### Computed minimum direct gap and electron affinity across films that contain phosphorus

For this table we calculated the minimum direct gap and electron affinity of 18 films that contain phosphorus, using PBE+D4 as implemented in CP2K. The geometries going into these calculations come from a prior relaxation with PBE.

| crystal | crystal structure | film | minimum direct gap (eV) | electron affinity (eV) |
|---|---|---|---|---|
| Al4InAs2P3(010) | Cm | 6.0 Å | 0.66 | 5.063 |
| GaBPN(11-20) | R3m | 9.6 Å | 0.92 | 4.152 |
| AlGaPN(11-20) | R3m | 3.5 Å | 0.92 | 4.130 |
| GaInAsP(11-20) | R3m | 10.3 Å | 0.95 | 4.130 |
| CuSi2P3(11-20) | P3m1 | 3.7 Å | 0.95 | 4.652 |
| In2AsP(11-20) | R3m | 8.6 Å | 1.02 | 4.003 |
| Al8BiSbAs4P2(11-20) | – | 8 Å, Bi at the surface | 1.22 | 4.153 |
| Al4SbAs2P(11-20) | – | 8 Å, Sb at the surface | 1.25 | 4.277 |
| Al4SbAsP2(010) | Cm | 8.1 Å | 1.32 | 4.300 |
| Al9As2PN6(100) | – | 10 Å, P at the surface | 1.33 | 3.969 |
| Al8SbAs4P2N(11-20) | – | 8 Å, N at the surface | 1.33 | 4.014 |
| Ga2InAsP2(100) | Imm2 | 8.1 Å | 1.37 | 3.922 |
| BaMg2P2(11-20) | P-3m1 | 11.0 Å | 1.38 | 2.851 |
| Ga2SbP(11-20) | R3m | 4.1 Å | 1.62 | 3.750 |
| Ga5As2P3(100) | I-4m2 | 4.0 Å | 1.75 | 3.594 |
| Al2InAs2P(100) | Imm2 | 4.1 Å | 2.03 | 3.744 |
| AlGa4P5(100) | Imm2 | 3.9 Å | 2.05 | 3.816 |
| Al5As3P2(11-20) | R3m | 4.0 Å | 2.19 | 3.651 |

Looking at electron affinity and minimum direct gap side by side, most crystals with a larger electron affinity show a smaller minimum direct gap. One exception is Al4SbAsP2(010). Its electron affinity is larger than that of AlGaPN(11-20) (4.300 eV against 4.130 eV), yet its minimum direct gap is larger (1.32 eV against 0.92 eV). The electron affinity spans from 2.851 eV for BaMg2P2(11-20) up to 5.063 eV for Al4InAs2P3(010).